Using HSE06 calculations run in VASP, the maximum atomic spin moment and gap between filled and empty levels were determined for 8 point defects in crystals that contain tellurium. The results are shown below. The crystal structures were not relaxed with the method used for the properties but, in a preceding step, with r2SCAN.

```
crystal      crystal structure                        defect  max. spin moment of an atom (μB)  gap between filled and empty levels (eV)
RuTe2                     Pa-3  Ru vacancy, cell of 23 atoms                               0.0                                       0.0
K2Te              antifluorite     I-doped, cell of 24 atoms                               0.0                                       0.0
MoTe2                        –               7.14% As, sheet                               0.1                                       0.0
GeTe                       R3m                      6.25% Cr                               3.9                                       0.0
Zn4Hg2TeSe5               P3m1                      16.7% Tl                               0.2                                       0.1
CaTe2                     Pa-3    As-doped, cell of 24 atoms                               0.3                                       0.8
ZnTe               zinc blende    Ir-doped, cell of 32 atoms                               1.6                                       1.1
Mg3Te2Se                 I-4m2                      16.7% Mn                               4.5                                       2.7
```

On the whole, the maximum atomic spin moment follows the gap between filled and empty levels, with crystals of larger gap between filled and empty levels mostly showing a larger maximum atomic spin moment. Comparing Zn4Hg2TeSe5 with 16.7% Tl with GeTe with 6.25% Cr shows a departure from the tendency: Zn4Hg2TeSe5 with 16.7% Tl has the larger gap between filled and empty levels (0.1 eV versus 0.0 eV) but the smaller maximum atomic spin moment (0.2 μB versus 3.9 μB).